We consider 8 crystals of space group P2_1/c. Their refractive index, band gap and minimum optical phonon frequency were calculated at the r2SCAN level with the unnamed code and are listed in the table.

| crystal | long-wavelength refractive index | band gap (eV) | min. optical phonon at Γ (cm⁻¹) |
|---|---|---|---|
| HfO2 | 2.131 | 4.593 | 113 |
| MgSc2GeO6 | 2.055 | 5.018 | 116 |
| HfS2 | 3.072 | 1.230 | 74 |
| ZrO2 | 2.203 | 4.155 | 102 |
| ZrSiO4 | 2.081 | 3.106 | −97 |
| BaSnS2 | 2.506 | 1.990 | 25 |
| SiO2 | 1.535 | 6.444 | 28 |
| CO2 | 1.811 | 7.080 | −214 |

- The refractive index ranges from 1.535 for SiO2 to 3.072 for HfS2.
- In general, the band gap is smaller where the refractive index is higher, with some exceptions.
- HfO2 runs against this trend. Its refractive index is higher than that of ZrSiO4 (2.131 against 2.081), yet its band gap is larger (4.593 eV against 3.106 eV).

The table reports imaginary phonon frequencies as negative values. Any such value implies that the structure is unstable in its present form.